Outward shift of the neighbours, maximum shift of a host atom, defect formation energy and density of states near the Fermi level for point defects in crystals that contain rhodium

The data set covers 9 point defects in crystals that contain rhodium. For each crystal it gives outward shift of the neighbours, maximum shift of a host atom, defect formation energy and density of states near the Fermi level, calculated with PBEsol using the unnamed code.

| crystal | crystal structure | defect | mean outward shift of neighbours (Å) | max. shift of a host atom (Å) | defect formation energy (eV) | DOS within 0.4 eV of the Fermi level (states/eV per atom) |
|---|---|---|---|---|---|---|
| ThRhSi3 | I4mm | Si vacancy (5-fold site), cell of 24 atoms | -0.142 | 0.181 | 2.1 | 0.4 |
| Al10Co3PtRh | Pm | Al vacancy (site 6 of 10), cell of 29 atoms | -0.071 | 0.354 | 2.0 | 0.4 |
| Pt5Rh3 | I4/mmm | Pt vacancy (next to 8 Pt and 4 Rh), cell of 31 atoms | -0.059 | 0.075 | 1.2 | 1.5 |
| TiCo3Rh3Mo | P4mm | Mo vacancy, cell of 31 atoms | -0.038 | 0.057 | 3.6 | 1.1 |
| Al3Rh2Ru | P4/mmm | Al vacancy (14-fold site), cell of 23 atoms | -0.023 | 0.060 | 4.2 | 0.5 |
| ThAlRh | P-62m | Th vacancy, cell of 26 atoms | -0.019 | 0.148 | 3.9 | 0.7 |
| RhMo | R-3m | Rh-on-Mo antisite, −1% biaxial strain in the (0001) plane, cell of 32 atoms | -0.012 | 0.027 | -0.4 | 1.0 |
| CoRh | WC type | Rh-on-Co antisite, +2% biaxial strain in the (0001) plane, cell of 36 atoms | 0.029 | 0.031 | -0.3 | 1.3 |
| RhGe | Pnma | Ge-on-Rh antisite, cell of 32 atoms | 0.153 | 0.318 | 0.7 | 0.4 |

The maximum shifts of a host atom mostly run against the densities of states near the Fermi level. A crystal with a higher density of states near the Fermi level usually has a smaller maximum shift of a host atom. Compare the Pt vacancy in Pt5Rh3 with the Rh-on-Mo antisite in RhMo. The density of states near the Fermi level of the Pt vacancy in Pt5Rh3, 1.5 states/eV per atom, is higher than the 1.0 states/eV per atom of the Rh-on-Mo antisite in RhMo. The maximum shift of a host atom of the Pt vacancy in Pt5Rh3, 0.075 Å, is larger than the 0.027 Å of the Rh-on-Mo antisite in RhMo. This goes against the tendency. The 3 crystals that contain aluminium have a mean density of states near the Fermi level of 0.5 states/eV per atom. The others have a mean of 1.0 states/eV per atom. Defect energies use the pure elements as the reference for exchanged atoms. Every defect is neutral.